### Results for crystals that contain antimony: bulk modulus, volume per atom and maximum zone-centre phonon frequency without LO shift

The following table summarises the bulk modulus, volume per atom and maximum zone-centre phonon frequency without LO shift obtained so far for 10 crystals that contain antimony. Every value comes from a calculation with PET-OMAD-S, run in UPET 0.3.1.

| crystal | bulk modulus (GPa) | volume per atom (Å³) | max. phonon at Γ, no LO shift (cm⁻¹) |
|---|---|---|---|
| Al3SbAsP (Imm2) | 65 | 23.9 | 397 |
| Al3Sb2P (I-4m2) | 60 | 25.9 | 378 |
| Ba2SbPS6 (Fm-3m) | 67 | 22.8 | 310 |
| In4SbAs2P (Cm) | 52 | 29.0 | 299 |
| InB2Sb3 (P3m1) | 59 | 22.2 | 609 |
| Ta6AlSb (Pm-3) | 179 | 17.6 | 274 |
| NbSbAs2I2 (Imm2) | 16 | 30.0 | 258 |
| NbCoSb (half-Heusler) | 154 | 17.1 | 223 |
| InAu2Sb3 (P3m1) | 56 | 30.2 | 168 |
| NaCdSb (P4/nmm) | 29 | 27.0 | 152 |

The bulk modulus ranges from 16 GPa for NbSbAs2I2 up to 179 GPa for Ta6AlSb. As the bulk modulus becomes higher, the volume per atom generally becomes smaller, though a few crystals may depart from this pattern.

Against this trend, Al3SbAsP combines a higher bulk modulus than InB2Sb3 (65 GPa versus 59 GPa) with a volume per atom that is larger (23.9 Å³ versus 22.2 Å³). With a bulk modulus of 56 GPa against 29 GPa for NaCdSb, InAu2Sb3 too has the higher bulk modulus of its pair, and yet its volume per atom, at 30.2 Å³, is larger than the 27.0 Å³ found for NaCdSb.